# Results for crystals of two elements: volume per atom and density

This table holds calculated volume per atom and density for 11 crystals of two elements, obtained with PBE in VASP. The mean atomic mass followed directly from the chemical formula.

| crystal | structure | volume per atom (Å³) | mean atomic mass (u) | density (g/cm³) |
|---|---|---|---|---|
| Re3Pb | Cu3Au type | 16.89 | 191.5 | 18.8 |
| BaRe | R-3m | 24.03 | 161.8 | 11.2 |
| OsH | WC type | 8.97 | 95.6 | 17.7 |
| Fe2I | P6/mmm | 18.42 | 79.5 | 7.2 |
| Zr2F | P4_2/nmc | 18.81 | 67.1 | 5.9 |
| Li2Se3 | P-3m1 | 21.64 | 50.2 | 3.8 |
| Ca7Y | P-4m2 | 40.86 | 46.2 | 1.9 |
| Al4Cu | P-6m2 | 15.50 | 34.3 | 3.7 |
| KSi2 | P4/mmm | 24.98 | 31.8 | 2.1 |
| P4C | Im-3m | 13.39 | 27.2 | 3.4 |
| Be3F2 | P6/mmm | 16.37 | 13.0 | 1.3 |

In this set, the density did not follow the volume per atom in any recognisable pattern. We took density as mean atomic mass over volume per atom, in u/Å³, and converted to g/cm³ with a factor of 1.6605. At the top of the range in volume per atom stood Ca7Y with 40.86 Å³, and at the bottom OsH with 8.97 Å³.